**Table of effective electron mass, minimum direct gap and effective hole mass for crystals that contain sulfur**

This report covers 7 crystals that contain sulfur. Their effective electron mass, minimum direct gap and effective hole mass were obtained from WC calculations carried out with GPAW 26.7.0. Before these calculations, the structures had already been relaxed with PBEsol. The mean atomic mass is not a calculated property here. It is taken straight from the composition given by the formula.

```json
[
  {"crystal": "TiSeS", "structure": "I2_12_12_1", "electron mass (mₑ)": 1.31, "mean atomic mass (u)": 53.0, "minimum direct gap (eV)": 1.4, "hole mass (mₑ)": 0.76},
  {"crystal": "WS3", "structure": "P4/ncc", "electron mass (mₑ)": 0.39, "mean atomic mass (u)": 70.0, "minimum direct gap (eV)": 0.9, "hole mass (mₑ)": 1.55},
  {"crystal": "MgZn2S3", "structure": "P3m1", "electron mass (mₑ)": 0.18, "mean atomic mass (u)": 41.9, "minimum direct gap (eV)": 2.2, "hole mass (mₑ)": 0.43},
  {"crystal": "Mg3Cd3SeS5", "structure": "P3m1", "electron mass (mₑ)": 0.18, "mean atomic mass (u)": 54.1, "minimum direct gap (eV)": 1.6, "hole mass (mₑ)": 0.52},
  {"crystal": "ZnS", "structure": "P6_3mc", "electron mass (mₑ)": 0.17, "mean atomic mass (u)": 48.7, "minimum direct gap (eV)": 2.1, "hole mass (mₑ)": 0.39},
  {"crystal": "Cd6SeS5", "structure": "P3m1", "electron mass (mₑ)": 0.10, "mean atomic mass (u)": 76.1, "minimum direct gap (eV)": 0.6, "hole mass (mₑ)": 0.32},
  {"crystal": "Cd2SeS", "structure": "R3m", "electron mass (mₑ)": 0.07, "mean atomic mass (u)": 84.0, "minimum direct gap (eV)": 0.6, "hole mass (mₑ)": 0.18}
]
```

Of the crystals in the table, 3 contain cadmium. Their mean minimum direct gap is 0.9 eV, while the others have a mean of 1.7 eV. If you compare two crystals from the table, the one with the higher mean atomic mass usually has the smaller minimum direct gap. Compare Mg3Cd3SeS5 with TiSeS. Although Mg3Cd3SeS5 has a higher mean atomic mass (54.1 u versus 53.0 u), its minimum direct gap is larger (1.6 eV versus 1.4 eV).